The table lists longitudinal speed of sound and bulk modulus for 11 crystals of two elements. All values are calculated with PET-OMAD-S in UPET 0.3.1.

```json
[
  {"crystal": "CsF", "structure": "rock salt", "longitudinal speed of sound (km/s)": 2.91, "bulk modulus (GPa)": 25.9},
  {"crystal": "LaAg2", "structure": "cubic Laves", "longitudinal speed of sound (km/s)": 3.19, "bulk modulus (GPa)": 70.6},
  {"crystal": "GeSn", "structure": "P2_1", "longitudinal speed of sound (km/s)": 3.46, "bulk modulus (GPa)": 44.2},
  {"crystal": "Al2In", "structure": "I4/mmm", "longitudinal speed of sound (km/s)": 3.85, "bulk modulus (GPa)": 56.9},
  {"crystal": "CaIr2", "structure": "cubic Laves", "longitudinal speed of sound (km/s)": 4.38, "bulk modulus (GPa)": 170.1},
  {"crystal": "NbW", "structure": "Fd-3m", "longitudinal speed of sound (km/s)": 4.69, "bulk modulus (GPa)": 217.5},
  {"crystal": "InP", "structure": "zinc blende", "longitudinal speed of sound (km/s)": 4.71, "bulk modulus (GPa)": 63.4},
  {"crystal": "Si5Pb", "structure": "P2/m", "longitudinal speed of sound (km/s)": 5.27, "bulk modulus (GPa)": 71.1},
  {"crystal": "SnC", "structure": "wurtzite", "longitudinal speed of sound (km/s)": 5.77, "bulk modulus (GPa)": 124.7},
  {"crystal": "Mo3Ge", "structure": "Pm-3n", "longitudinal speed of sound (km/s)": 6.25, "bulk modulus (GPa)": 233.5},
  {"crystal": "RuC2", "structure": "Pmmn", "longitudinal speed of sound (km/s)": 8.02, "bulk modulus (GPa)": 270.7}
]
```

The highest longitudinal speed of sound belongs to RuC2 at 8.02 km/s, the lowest longitudinal speed of sound to CsF at 2.91 km/s. Crystals with a higher longitudinal speed of sound mostly have a higher bulk modulus. Al2In and LaAg2 go against this. Al2In has the higher longitudinal speed of sound (3.85 km/s against 3.19 km/s) but a lower bulk modulus (56.9 GPa against 70.6 GPa). The longitudinal speed of sound of NbW (4.69 km/s) is close to that of InP (4.71 km/s), while their bulk modulus differs clearly, 217.5 GPa against 63.4 GPa.